Calculated with LDA in SIESTA 5.4.2, the minimum optical phonon frequency and volume per atom of 20 crystals of space group I4/mmm are summarized in the following table.

```
crystal   min. optical phonon at Γ (cm⁻¹)  volume per atom (Å³)
Zr2Zn                               118.5                 18.63
NaBrF                                58.5                 17.83
Ba2ZnN2                              74.2                 21.19
SrAl4                                60.3                 21.12
ZrAl3                               127.7                 16.69
Zr2Ag                               130.3                 19.91
WSi2                                263.6                 13.21
TiAl3                               206.8                 15.15
CsRe2P2                              71.1                 21.21
HfCo2Si2                            146.5                 12.68
LiAu8                                62.8                 16.27
Mg2ZnO3                             169.4                  9.22
Li2PdH4                             246.7                  8.69
MoSi2                               279.8                 13.10
MgSe2                              −107.4                 20.61
Cr2Al                               236.6                 11.92
Ti2Ag                               137.2                 16.03
Pt3Re                               123.5                 14.47
Cd3Br4F2                            −50.7                 28.26
WGe2                                175.2                 14.79
```

Across the table, volume per atom and minimum optical phonon frequency broadly move in opposite directions. One departure from this trend involves Ba2ZnN2 and NaBrF: although the volume per atom of Ba2ZnN2 is larger (21.19 Å³ versus 17.83 Å³), its minimum optical phonon frequency, 74.2 cm⁻¹, is higher than that of NaBrF, 58.5 cm⁻¹.

In Zr2Ag and LiAu8 we find one more exception: Zr2Ag has the larger volume per atom (19.91 Å³ vs. 16.27 Å³), while its minimum optical phonon frequency is higher (130.3 cm⁻¹ vs. 62.8 cm⁻¹). Separating the 3 crystals that contain silicon from the rest gives mean volumes per atom of 13.00 Å³ and 17.18 Å³, respectively. Imaginary frequencies appear in the table as negative values. Their presence shows that the structure is dynamically unstable in the form considered.